## Calculated distance to the site's neighbours and change in volume per atom of point defects in crystals that contain boron

For 8 point defects in crystals that contain boron, the distance to the site's neighbours and change in volume per atom were calculated with PBE. The program used was Quantum ESPRESSO. The table below shows the results.

```
crystal  crystal structure                                            defect  mean distance to neighbours (Å)  change in volume (%)
B5PN4                  R3m                                             25% C                             1.64                   2.3
V2B3                  Cmcm                                           8.33% C                             1.67                  -0.6
CrMoB4                R-3m                                           12.5% P                             1.93                   9.7
ScRh3B               Pm-3m                                           12.5% C                             2.03                  -0.2
GaB2P3               I-4m2                        Ge-doped, cell of 30 atoms                             2.09                   0.7
WMoB4                P-6m2                                           16.7% V                             2.31                  -0.8
GaBP2                  R3m  14.3% Si, +1% biaxial strain in the (0001) plane                             2.33                   0.9
AlB2P3                P3m1                        Ge-doped, cell of 24 atoms                             2.33                   4.7
```

Knowing the change in volume per atom of a crystal in this table does not tell us much about its distance to the site's neighbours.